## Crystals of two elements, with density of states near the Fermi level, Fermi velocity, maximum zone-centre phonon frequency without LO shift and mean nearest-neighbour distance

Given below are density of states near the Fermi level, Fermi velocity, maximum zone-centre phonon frequency without LO shift and mean nearest-neighbour distance of 8 crystals of two elements, as calculated with HSE03 using the unnamed code.

<table>
<tr><th>crystal</th><th>DOS within 0.2 eV of the Fermi level (states/eV per atom)</th><th>mean Fermi velocity (×10⁵ m/s)</th><th>max. phonon at Γ, no LO shift (cm⁻¹)</th><th>mean nearest-neighbour distance (Å)</th></tr>
<tr><td>WMo3 (Immm)</td><td>0.46</td><td>7.82</td><td>277.6</td><td>2.721</td></tr>
<tr><td>NbMo3 (Immm)</td><td>0.39</td><td>8.30</td><td>273.6</td><td>2.727</td></tr>
<tr><td>AlPt (CsCl type)</td><td>0.29</td><td>10.88</td><td>215.9</td><td>2.656</td></tr>
<tr><td>AlNi (CsCl type)</td><td>0.32</td><td>9.09</td><td>290.5</td><td>2.482</td></tr>
<tr><td>CoSi2 (fluorite)</td><td>0.27</td><td>9.40</td><td>347.6</td><td>2.295</td></tr>
<tr><td>ZnSe (rock salt)</td><td>0.19</td><td>4.15</td><td>37.1</td><td>2.669</td></tr>
<tr><td>VMo3 (Immm)</td><td>0.39</td><td>7.84</td><td>300.1</td><td>2.676</td></tr>
<tr><td>TiMo3 (Immm)</td><td>0.50</td><td>5.75</td><td>308.2</td><td>2.685</td></tr>
</table>

Where the mean nearest-neighbour distance is larger, the density of states near the Fermi level is usually higher as well. Compare NbMo3 (mean nearest-neighbour distance 2.727 Å, density of states near the Fermi level 0.39 states/eV per atom) with TiMo3 (mean nearest-neighbour distance 2.685 Å, density of states near the Fermi level 0.50 states/eV per atom). NbMo3 has the larger mean nearest-neighbour distance, yet the lower density of states near the Fermi level. Another exception is given by ZnSe and AlNi. The mean nearest-neighbour distance of ZnSe is larger, at 2.669 Å against 2.482 Å, but its density of states near the Fermi level of 0.19 states/eV per atom is lower than that of AlNi, which is 0.32 states/eV per atom.